**Distance to the site's neighbours, gap between filled and empty levels, substitution energy and change in volume per atom for a set of point defects in crystals that contain silicon**

We report calculated distance to the site's neighbours, gap between filled and empty levels, substitution energy and change in volume per atom for 8 point defects in crystals that contain silicon. Calculations used HSE06 in the unnamed plane-wave code.

```json
[
  {"crystal": "MgSiO3", "crystal structure": "Pnma", "defect": "Se-doped, cell of 40 atoms", "mean distance to neighbours (Å)": 2.28, "gap between filled and empty levels (eV)": 5.46, "substitution energy (eV)": 8.6, "change in volume (%)": 6.34},
  {"crystal": "Si3N4", "crystal structure": "P31c", "defect": "Pd-doped, cell of 28 atoms", "mean distance to neighbours (Å)": 1.97, "gap between filled and empty levels (eV)": 1.36, "substitution energy (eV)": 8.5, "change in volume (%)": 2.55},
  {"crystal": "SiC", "crystal structure": "R3m", "defect": "Sn-doped, cell of 40 atoms", "mean distance to neighbours (Å)": 2.07, "gap between filled and empty levels (eV)": 2.68, "substitution energy (eV)": 3.3, "change in volume (%)": 2.40},
  {"crystal": "ZnAg2SiO4", "crystal structure": "Pc", "defect": "Cd-doped, cell of 32 atoms", "mean distance to neighbours (Å)": 2.15, "gap between filled and empty levels (eV)": 2.08, "substitution energy (eV)": 1.1, "change in volume (%)": 2.21},
  {"crystal": "SiO2", "crystal structure": "P3_221", "defect": "Pd-doped, cell of 54 atoms", "mean distance to neighbours (Å)": 1.89, "gap between filled and empty levels (eV)": 2.37, "substitution energy (eV)": 11.9, "change in volume (%)": 1.13},
  {"crystal": "WSi2", "crystal structure": "P6_222", "defect": "Al-doped, cell of 27 atoms", "mean distance to neighbours (Å)": 2.63, "gap between filled and empty levels (eV)": 0.00, "substitution energy (eV)": -0.3, "change in volume (%)": 0.60},
  {"crystal": "Y2Si2O7", "crystal structure": "P2_1/m", "defect": "H-doped, cell of 44 atoms", "mean distance to neighbours (Å)": 1.75, "gap between filled and empty levels (eV)": 2.08, "substitution energy (eV)": 6.8, "change in volume (%)": -0.35},
  {"crystal": "Ag2SiTe3", "crystal structure": "Cmc2_1", "defect": "Au-doped, cell of 36 atoms", "mean distance to neighbours (Å)": 2.76, "gap between filled and empty levels (eV)": 1.19, "substitution energy (eV)": 0.3, "change in volume (%)": -0.39}
]
```

In most cases the gap between filled and empty levels is larger where the substitution energy is higher. Compared with Sn-doped SiC, Pd-doped Si3N4 has a higher substitution energy (8.5 eV against 3.3 eV), while its gap between filled and empty levels is smaller (1.36 eV against 2.68 eV). Substitution energy is almost the same for Se-doped MgSiO3 and Pd-doped Si3N4 (8.6 eV, 8.5 eV), whereas their gap between filled and empty levels values are 5.46 eV and 1.36 eV.